Calculated densities of states near the Fermi level for crystals of space group Amm2

We calculated densities of states near the Fermi level for 14 crystals of space group Amm2 with LAK, running VASP. The values follow. The crystal structures were relaxed beforehand with r2SCAN. The mean atomic mass is not a calculated result but follows from the formula.

```
crystal      mean atomic mass (u)  DOS within 0.2 eV of the Fermi level (states/eV per atom)
Ti2NiPd3Ge3                 76.84                                                      0.841
TiNb2CN2                    45.62                                                      0.690
ZrTi2VN2                    44.32                                                      0.502
TiTa2N3                     75.30                                                      0.500
ZrHfTi2N2                   65.58                                                      0.430
ScSn2BiO6                   58.73                                                      0.412
Al3CoNiCu                   43.69                                                      0.385
In2Cu3Bi                   104.88                                                      0.331
V3CN2                       32.14                                                      0.251
Nb3CN2                      53.12                                                      0.216
Ta3CN2                      97.15                                                      0.207
AlB3Sb2P2                   45.61                                                      0.142
TiNbMoN3                    46.46                                                      0.082
Ta2NbN3                     82.80                                                      0.028
```

In these data, mean atomic mass does not follow density of states near the Fermi level in any clear way. ZrTi2VN2 and TiTa2N3 match in density of states near the Fermi level (0.502 states/eV per atom against 0.500 states/eV per atom) but not in mean atomic mass (44.32 u against 75.30 u).

Of all entries, Ti2NiPd3Ge3 has the highest density of states near the Fermi level (0.841 states/eV per atom) and Ta2NbN3 the lowest (0.028 states/eV per atom). Averaged over the 6 crystals that contain titanium, the density of states near the Fermi level is 0.507 states/eV per atom, against 0.246 states/eV per atom for the rest.